### Table of change in volume per atom and distance to the site's neighbours for point defects in crystals that contain lithium

Below are the change in volume per atom and distance to the site's neighbours for 7 point defects in crystals that contain lithium. I computed every value with PBEsol in GPAW.

```
crystal	crystal structure	defect	change in volume (%)	mean distance to neighbours (Å)
LiBi	P4/mmm	12.5% Zn	0.4	3.198
Li2Sn5	P4/mbm	Ga-doped, cell of 28 atoms	0.9	3.116
LiTlGe	P6_3mc	25% Sn	0.5	3.055
LiCd	Fd-3m	3.12% Hg	-0.3	2.849
LiAl	Fd-3m	3.12% Zn	-0.7	2.662
Li2S	antifluorite	5% Cl	0.3	2.621
LiI	wurtzite	S-doped, cell of 36 atoms	-2.4	2.453
```

On the whole the change in volume per atom goes up with the distance to the site's neighbours, with some exceptions. LiBi with 12.5% Zn and Ga-doped Li2Sn5 do not fit the trend: distance to the site's neighbours 3.198 Å against 3.116 Å, yet change in volume per atom 0.4 % against 0.9 %, so the change in volume per atom of LiBi with 12.5% Zn is smaller. The change in volume per atom of Ga-doped Li2Sn5, 0.9 %, is the largest change in volume per atom here, while that of S-doped LiI, −2.4 %, is the smallest change in volume per atom.